### Young's modulus, elastic constant C12 and effective hole mass for crystals that contain bismuth

Here we collect 9 crystals that contain bismuth. For each one the table gives the Young's modulus, elastic constant C12 and effective hole mass, calculated with PBEsol using VASP 6.6.1.

| crystal | structure | Young's modulus (GPa) | C12 (GPa) | hole mass (mₑ) |
|---|---|---|---|---|
| NaTiSnBiO6 | R3 | 176.3 | 131 | 1.477 |
| In3BiO6 | R3 | 140.7 | 141 | 2.315 |
| ScAlBi2O6 | P-6m2 | 132.2 | 135 | 1.401 |
| Al5BiP4 | I-4 | 102.3 | 49 | 0.316 |
| CaMg2BiP | P3m1 | 74.8 | 35 | 0.204 |
| BiF3 | ReO3 type | 64.1 | 13 | 0.265 |
| CsBiS2 | R-3m | 57.7 | 20 | 0.720 |
| CuAgBi2O4 | P-6m2 | 51.7 | 68 | 1.588 |
| RbBiTe2 | R-3m | 38.1 | 14 | 0.803 |

On the whole, a higher elastic constant C12 goes with a larger effective hole mass in this table. Expect some exceptions. Not every pair follows this. For ScAlBi2O6 the elastic constant C12 is 135 GPa and the effective hole mass is 1.401 mₑ. For CuAgBi2O4 they are 68 GPa and 1.588 mₑ. So the higher elastic constant C12 here comes with the smaller effective hole mass. A further counterexample: Al5BiP4 has a higher elastic constant C12 than RbBiTe2 (49 GPa and 14 GPa), yet the effective hole mass of Al5BiP4 is smaller, at 0.316 mₑ against 0.803 mₑ for RbBiTe2. Averaged over the 4 crystals that contain oxygen, the effective hole mass is 1.695 mₑ, compared with 0.462 mₑ for the rest.